# Computed minimum optical phonon frequencies of crystals of two elements

For 13 crystals of two elements we calculated the minimum optical phonon frequencies with PBE in the unnamed code, and the table collects the results. The column with the mean atomic mass needs no calculation at all. You can read it off the formula.

\begin{tabular}{lrr}
\hline
crystal & min. optical phonon at Γ (cm⁻¹) & mean atomic mass (u) \\
\hline
Mg2Pd (antifluorite) & 186 & 51.7 \\
WO2 (rutile) & 144 & 71.9 \\
HfC (P6\_3mc) & 70 & 95.3 \\
Pd2Si (antifluorite) & 181 & 80.3 \\
SiGe3 (P-6m2) & 50 & 61.5 \\
Ni3S2 (R32) & 182 & 48.0 \\
GeSn (Pmma) & 49 & 95.7 \\
MnSb (NiAs type) & 114 & 88.3 \\
ZrAg2 (I4/mmm) & 131 & 102.3 \\
NiS (NiAs type) & 87 & 45.4 \\
Nb2S5 (P2/m) & -141 & 49.4 \\
Zr2Au (I4/mmm) & 87 & 126.5 \\
GeO2 (C222\_1) & -64 & 34.9 \\
\hline
\end{tabular}

In this table there is no clear connection between the minimum optical phonon frequency and the mean atomic mass. Group the crystals into those that contain germanium, 3 of them, and the others. The mean minimum optical phonon frequency is 12 cm⁻¹ for the first group and 104 cm⁻¹ for the second. Of all the crystals here, Mg2Pd has the highest minimum optical phonon frequency, at 186 cm⁻¹, and Nb2S5 has the lowest, at -141 cm⁻¹.

Look at the signs first. Imaginary phonon frequencies get printed as negative numbers, so a minus sign in this table means the crystal isn't stable in this arrangement.